## Overview of elastic constant C44, elastic constant C12 and mean nearest-neighbour distance in crystals with the cubic perovskite structure

For 15 crystals with the cubic perovskite structure, the table gives the elastic constant C44, elastic constant C12 and mean nearest-neighbour distance calculated with PET-MAD-S 1.6 in UPET.

| crystal | C44 (GPa) | C12 (GPa) | mean nearest-neighbour distance (Å) |
|---|---|---|---|
| RbPbI3 | 3.1 | 5.5 | 3.423 |
| KGeI3 | 7.2 | 5.4 | 3.191 |
| CsScCl3 | 16.8 | 17.3 | 2.778 |
| KTaSe3 | 26.6 | 34.7 | 2.751 |
| BaNaF3 | 26.0 | 14.5 | 2.275 |
| CsMgF3 | 54.2 | 53.6 | 2.269 |
| NaMoC3 | 8.6 | 10.6 | 2.202 |
| RbMgF3 | 53.9 | 41.8 | 2.196 |
| GeSnO3 | 62.3 | 105.2 | 2.174 |
| BaTiO3 | 125.7 | 103.0 | 2.162 |
| NaMoN3 | 26.2 | 26.3 | 2.135 |
| MgAuF3 | 32.6 | 67.9 | 2.132 |
| SrTiO3 | 113.7 | 98.0 | 2.115 |
| CaTiO3 | 103.5 | 101.3 | 2.085 |
| LiSrH3 | 51.7 | 9.6 | 2.058 |

Elastic constant C44 and mean nearest-neighbour distance tend to move in opposite directions here: a larger mean nearest-neighbour distance mostly comes with a lower elastic constant C44. Compared with NaMoN3, CsMgF3 has the larger mean nearest-neighbour distance (2.269 Å against 2.135 Å), yet its elastic constant C44, at 54.2 GPa against 26.2 GPa, is higher.

The series CaTiO3 2.085 Å, SrTiO3 2.115 Å, BaTiO3 2.162 Å changes one element down a group, and each step raises the mean nearest-neighbour distance. Mean nearest-neighbour distance ranges from 2.058 Å for LiSrH3 to 3.423 Å for RbPbI3. A similar mean nearest-neighbour distance does not imply a similar elastic constant C44: BaTiO3 and NaMoN3 have 2.162 Å and 2.135 Å, but 125.7 GPa and 26.2 GPa.